# Films that contain fluorine: electron affinity, ionisation energy and minimum direct gap

This entry collects calculated values of the electron affinity, ionisation energy and minimum direct gap for 17 films that contain fluorine. All calculations were carried out in GPAW at the HSE06@PBE level. Relaxation of the crystal structures had been carried out beforehand with PBEsol.

| crystal | crystal structure | film | electron affinity (eV) | ionisation energy (eV) | minimum direct gap (eV) |
|---|---|---|---|---|---|
| Si3GeF(010) | – | 13 Å, H-capped, F at the surface | 6.11 | 7.2 | 1.19 |
| CaHgF4(010) | Cmmm | 11.1 Å | 4.71 | 8.5 | 3.82 |
| AgHF2(11-20) | R-3m | 7.4 Å | 3.71 | 7.6 | 3.92 |
| Cs2InAgF6(110) | Fm-3m | 6.4 Å | 3.30 | 7.8 | 4.47 |
| CsNbF6(11-20) | R-3 | 12.0 Å | 3.14 | 11.2 | 8.11 |
| BaZnAsF(100) | P4/nmm | 4.2 Å | 2.61 | 4.4 | 1.75 |
| SnF2(111) | fluorite | 10.0 Å | 2.33 | 6.5 | 4.32 |
| SrBrF(100) | P4/nmm | 10.5 Å | 1.31 | 6.6 | 5.33 |
| SrClF(11-20) | P6_3/mmc | 8.2 Å | 1.20 | 8.0 | 6.81 |
| Cs2SiF6(110) | Fm-3m | 6.3 Å | 1.17 | 9.7 | 8.54 |
| CaHfO2F2(11-20) | R3m | 7.4 Å | 1.13 | 6.9 | 5.77 |
| SrPbF4(11-20) | R-3m | 6.2 Å | 1.11 | 6.9 | 5.83 |
| KLuF4(11-20) | R-3m | 7.7 Å | 1.04 | 9.9 | 8.84 |
| NaF(001) | rock salt | 11.6 Å | 0.87 | 8.6 | 7.76 |
| SrCaF4(11-20) | R-3m | 7.9 Å | 0.83 | 8.5 | 7.63 |
| Cs2HF(11-20) | R-3m | 8.6 Å | 0.66 | 3.8 | 3.18 |
| RbF(001) | rock salt | 16.8 Å | 0.65 | 7.5 | 6.87 |

Taken as a whole, the data suggest that a higher ionisation energy is usually accompanied by a larger minimum direct gap. CaHgF4(010) and SrPbF4(11-20) illustrate that the relation is not strict: CaHgF4(010) has the higher ionisation energy of the two (8.5 eV against 6.9 eV), yet the smaller minimum direct gap (3.82 eV against 5.83 eV). Among the crystals listed, KLuF4(11-20) has the largest minimum direct gap, at 8.84 eV, and Si3GeF(010) the smallest, at 1.19 eV. Although the ionisation energy of CaHgF4(010) (8.5 eV) is close to that of NaF(001) (8.6 eV), their minimum direct gap values, 3.82 eV and 7.76 eV, are distinctly different.